## Effective hole mass, mean nearest-neighbour distance and effective electron mass of crystals that contain bromine

The table below covers 7 crystals that contain bromine and gives the effective hole mass, mean nearest-neighbour distance and effective electron mass of each. revTPSS calculations in VASP supply every value.

| crystal | structure | hole mass (mₑ) | mean nearest-neighbour distance (Å) | electron mass (mₑ) |
|---|---|---|---|---|
| RbBr | rock salt | 1.621 | 3.503 | 0.4 |
| RbPbI2Br | Pmmm | 0.447 | 3.305 | 0.5 |
| Tl3SbBr6 | Fm-3m | 0.102 | 3.087 | 0.2 |
| NaBr | rock salt | 1.038 | 2.996 | 0.3 |
| Ca2PBr | P-6m2 | 0.936 | 2.883 | 0.3 |
| CsAuBr3 | I4/mmm | 0.184 | 2.767 | 0.2 |
| CuBr | zinc blende | 0.503 | 2.455 | 0.1 |

The mean nearest-neighbour distance ranges from 2.455 Å for CuBr to 3.503 Å for RbBr. A larger mean nearest-neighbour distance generally goes with a larger effective electron mass in this table. Compare Tl3SbBr6 with Ca2PBr: Tl3SbBr6 has a larger mean nearest-neighbour distance (3.087 Å against 2.883 Å), and still its effective electron mass is smaller (0.2 mₑ against 0.3 mₑ).